## Computed formation energy, elastic constant C13 and bulk modulus for a set of crystals of space group P4/mmm

Below are 8 crystals of space group P4/mmm. For each one, VASP calculations at the PBE level give the formation energy, elastic constant C13 and bulk modulus shown.

| crystal | formation energy (eV/atom) | C13 (GPa) | bulk modulus (GPa) |
|---|---|---|---|
| NiCu | 0.05 | 144 | 168.2 |
| TaCu | 0.13 | 140 | 176.4 |
| TiAl2PbO6 | -2.19 | 104 | 183.6 |
| Zr2SnPbO6 | -2.40 | 87 | 156.7 |
| LiAgBrCl | -1.04 | 28 | 34.5 |
| BaMg4Si3 | -0.28 | 27 | 52.0 |
| NaLaBiI | -1.09 | 10 | 31.3 |
| SnPb3Te4 | -0.38 | 5 | 39.0 |

Sort the table by elastic constant C13, and the bulk modulus mostly increases along with it. Compare NiCu and TiAl2PbO6: the elastic constant C13 is 144 GPa for NiCu and 104 GPa for TiAl2PbO6, while the bulk modulus is 168.2 GPa and 183.6 GPa. So NiCu has the higher elastic constant C13 but a lower bulk modulus. The elastic constant C13 ranges from 5 GPa for SnPb3Te4 up to 144 GPa for NiCu.